Crystals that contain oxygen: band gaps

Below you will find 10 crystals that contain oxygen. Their band gaps were computed with vdW-DF-cx in VASP. Structure relaxation was done beforehand, using r2SCAN. The mean atomic mass does not come out of the calculations but follows from the chemical formula.

```
crystal   structure  mean atomic mass (u)  band gap (eV)
K3SbO4        P-43n                 37.88            2.8
CrBiO3          R3c                 61.79            1.4
Ag3SbO4       P-43n                 63.67            0.0
KTaO3          Pnma                 53.61            1.8
ZrTiO4         Pmmm                 33.85            1.9
Au3SbO4       P-43n                 97.08            0.0
ReMoO6       P4/nmm                 47.27            0.0
Li3SbO4       P-43n                 25.82            2.4
KLaSn2O6     P4/mmm                 51.14            1.5
NbRuO4         Cmmm                 43.00            0.0
```

Averaged over the 3 crystals that contain potassium, the band gap is 2.0 eV, compared with 0.8 eV for the rest. Crystals with a higher mean atomic mass tend to have a smaller band gap, though not in every case. Not every pair follows this. For KTaO3 the mean atomic mass is 53.61 u and the band gap is 1.8 eV. For NbRuO4 they are 43.00 u and 0.0 eV. So the higher mean atomic mass here comes with the larger band gap.